**Crystals of space group C2/m and their volume per atom, Young's modulus, Debye temperature and maximum zone-centre phonon frequency without LO shift**

For 13 crystals of space group C2/m, the volume per atom, Young's modulus, Debye temperature and maximum zone-centre phonon frequency without LO shift given below were obtained from SevenNet-l3i5 calculations carried out in SevenNet 0.13.0. Calculations such as these cannot establish that every crystal listed can be made. Some of them exist only on paper.

```
crystal       volume per atom (Å³)  Young's modulus (GPa)  elastic Debye temperature (K)  max. phonon at Γ, no LO shift (cm⁻¹)
ZrTi2VN4                    10.065                    333                            710                                   636
TiV3O8                      10.425                    226                            674                                   740
Mg4ZrGeO8                   11.515                    166                            588                                   681
Ga3WMo2O12                  11.124                    199                            512                                   845
Al4CdSnO8                   11.493                    150                            503                                   661
AlInCu2O4                   12.180                    139                            440                                   699
NbWSi2Ge2                   14.991                    241                            439                                   386
Sr2TaRuO6                   13.015                    123                            359                                   799
Co2Rh3Ru                    13.182                    177                            344                                   238
LaInCu2O4                   16.230                     72                            285                                   631
Ca4TeCI2                    30.412                     33                            198                                   476
Ge3Bi2Te3Se3                29.038                     50                            186                                   139
Ba2PbBiS6                   27.995                     23                            140                                   255
```

Debye temperature and volume per atom are negatively correlated in this set: crystals whose Debye temperature is higher mostly have a smaller volume per atom. This does not apply to every pair. Ca4TeCI2 has a higher Debye temperature than Ba2PbBiS6 (198 K and 140 K) and nevertheless a larger volume per atom (30.412 Å³ and 27.995 Å³). Among these crystals, ZrTi2VN4 has the highest Debye temperature (710 K) and Ba2PbBiS6 the lowest Debye temperature (140 K).